### Crystals that contain germanium and their computed shear modulus, bulk modulus and minimum optical phonon frequency

We computed shear modulus, bulk modulus and minimum optical phonon frequency with PET-MAD-S 1.6 in UPET 0.3.1 for 14 crystals that contain germanium, and the table gives the results. The mean atomic mass in the table is not a calculated result: it follows directly from the chemical formula.

<table>
<tr><th>crystal</th><th>structure</th><th>shear modulus (GPa)</th><th>mean atomic mass (u)</th><th>bulk modulus (GPa)</th><th>min. optical phonon at Γ (cm⁻¹)</th></tr>
<tr><td>HfPtGe</td><td>half-Heusler</td><td>55</td><td>149</td><td>155</td><td>166.56</td></tr>
<tr><td>Ge5Pb3</td><td>Cm</td><td>22</td><td>123</td><td>48</td><td>29.95</td></tr>
<tr><td>TaNbGe4</td><td>P2</td><td>115</td><td>94</td><td>139</td><td>97.82</td></tr>
<tr><td>ZnGeSe2</td><td>R-3m</td><td>33</td><td>74</td><td>70</td><td>-78.06</td></tr>
<tr><td>SrTiZn6Ge3</td><td>P-6</td><td>34</td><td>68</td><td>78</td><td>46.31</td></tr>
<tr><td>Ge9C</td><td>Cm</td><td>49</td><td>67</td><td>75</td><td>74.51</td></tr>
<tr><td>TiVGe2</td><td>Pmmm</td><td>49</td><td>61</td><td>128</td><td>-37.00</td></tr>
<tr><td>Ge3C</td><td>P-4m2</td><td>61</td><td>57</td><td>103</td><td>123.64</td></tr>
<tr><td>GeSn5N8</td><td>R-3m</td><td>107</td><td>56</td><td>188</td><td>111.23</td></tr>
<tr><td>HfSi3Ge2C2</td><td>Cmm2</td><td>39</td><td>54</td><td>115</td><td>73.11</td></tr>
<tr><td>TiVSi2Ge2</td><td>F222</td><td>110</td><td>50</td><td>138</td><td>131.63</td></tr>
<tr><td>Si10Ge5C</td><td>P1</td><td>58</td><td>41</td><td>90</td><td>88.15</td></tr>
<tr><td>Si7Ge</td><td>P-43m</td><td>54</td><td>34</td><td>85</td><td>135.91</td></tr>
<tr><td>Si3Ge3N8</td><td>Cc</td><td>117</td><td>30</td><td>204</td><td>133.35</td></tr>
</table>

On the whole, the bulk modulus follows the shear modulus: a crystal with a higher shear modulus usually has a higher bulk modulus. Look at Si10Ge5C and TiVGe2 to see that the rule is not strict: Si10Ge5C has a higher shear modulus (58 GPa against 49 GPa), but a lower bulk modulus (90 GPa against 128 GPa). For HfPtGe the shear modulus is 55 GPa, for Si7Ge it is 54 GPa, which is nearly the same. The bulk modulus, however, is 155 GPa for HfPtGe and 85 GPa for Si7Ge. A quick reading tip for the table: negative entries are imaginary frequencies, and any imaginary frequency tells us this form of the structure is not stable.